Using VASP 6.6.1 at the PBE level, we calculated the mean nearest-neighbour distance, minimum optical phonon frequency and formation energy of 6 crystals that contain phosphorus. The values are listed below.

```
crystal     structure  mean nearest-neighbour distance (Å)  min. optical phonon at Γ (cm⁻¹)  formation energy (eV/atom)
NaSrP           P-62m                                 3.02                             86.1                       −0.81
In3SbP2          P3m1                                 2.62                             30.1                       −0.14
GaIn3As2P2      P-4m2                                 2.56                             47.8                       −0.25
AlIn4SbP4          Cm                                 2.54                             40.3                       −0.24
Ga4Sb2AsP          Cm                                 2.49                             46.2                       −0.23
Al4P3N           Amm2                                 2.16                            101.1                       −0.61
```

Al4P3N has the highest minimum optical phonon frequency in the table, at 101.1 cm⁻¹, whereas the lowest minimum optical phonon frequency belongs to In3SbP2, at 30.1 cm⁻¹. Crystals with a higher minimum optical phonon frequency tend to have a lower formation energy, although the trend is not perfect. Compare Ga4Sb2AsP with AlIn4SbP4: Ga4Sb2AsP has the higher minimum optical phonon frequency (46.2 cm⁻¹ against 40.3 cm⁻¹) but the higher formation energy (−0.23 eV/atom against −0.24 eV/atom). Averaged over the 3 crystals that contain antimony, the minimum optical phonon frequency is 38.9 cm⁻¹. The remaining crystals average 78.3 cm⁻¹.